In the table below, 16 point defects in crystals that contain potassium are listed together with their outward shift of the neighbours, defect formation energy and maximum shift of a host atom, which were calculated with MACE-MPA-0 using MACE.

```
crystal    crystal structure                                                                        defect  mean outward shift of neighbours (Å)  defect formation energy (eV)  max. shift of a host atom (Å)
RbKSn2O3                R-3m           O vacancy, +1% biaxial strain in the (0001) plane, cell of 27 atoms                                 -0.19                         3.911                          0.192
KHgSb               P6_3/mmc                                                  Hg vacancy, cell of 23 atoms                                 -0.16                         0.442                          0.159
K4ZnP2                  R-3m                                    K vacancy (10-fold site), cell of 27 atoms                                 -0.11                         0.892                          0.334
K2PtBr4               P4/mmm  Pt-on-Br antisite, +2.4% biaxial strain in the (001) plane, cell of 28 atoms                                 -0.05                         4.397                          0.103
KMnBi                 P4/nmm                                                  Mn vacancy, cell of 23 atoms                                 -0.05                        -0.469                          0.131
K2PtC2                 P-3m1                                                  Pt vacancy, cell of 29 atoms                                 -0.02                         2.291                          0.095
KBi2             cubic Laves                                                  Bi vacancy, cell of 23 atoms                                  0.01                         0.328                          0.182
K2Hg2BiSb              P-6m2                                           Bi-on-Sb antisite, cell of 24 atoms                                  0.05                         0.189                          0.050
K2TaNbO6               Fm-3m                                                  Nb vacancy, cell of 39 atoms                                  0.07                        16.206                          0.123
KH                 rock salt                                                   H vacancy, cell of 31 atoms                                  0.15                         0.781                          0.150
K4BeAsP                  R3m                                            Be-on-P antisite, cell of 28 atoms                                  0.15                         4.180                          0.155
K3BrCl2                P-6m2                                    K vacancy (next to 6 Cl), cell of 23 atoms                                  0.21                         3.771                          0.324
KLiTi4O8               F-43m                                     O vacancy (3-fold site), cell of 27 atoms                                  0.27                         4.141                          0.666
K3Mn2Cl7              I4/mmm                                    Cl vacancy (site 3 of 3), cell of 23 atoms                                  0.28                         2.415                          0.276
KNb2CuO6                 R32                                                  Cu vacancy, cell of 39 atoms                                  0.30                        -1.195                          0.301
K4IrO4                  I4/m                                                   O vacancy, cell of 35 atoms                                  0.32                         3.401                          0.323
```

Of the crystals listed, the Nb vacancy in K2TaNbO6 has the highest defect formation energy, at 16.206 eV, and the Cu vacancy in KNb2CuO6 the lowest, at -1.195 eV. No clear relation between the maximum shift of a host atom and the defect formation energy is seen in this table.

For the defect energies, neutral defects were assumed, and atoms were taken as exchanged with the pure elements.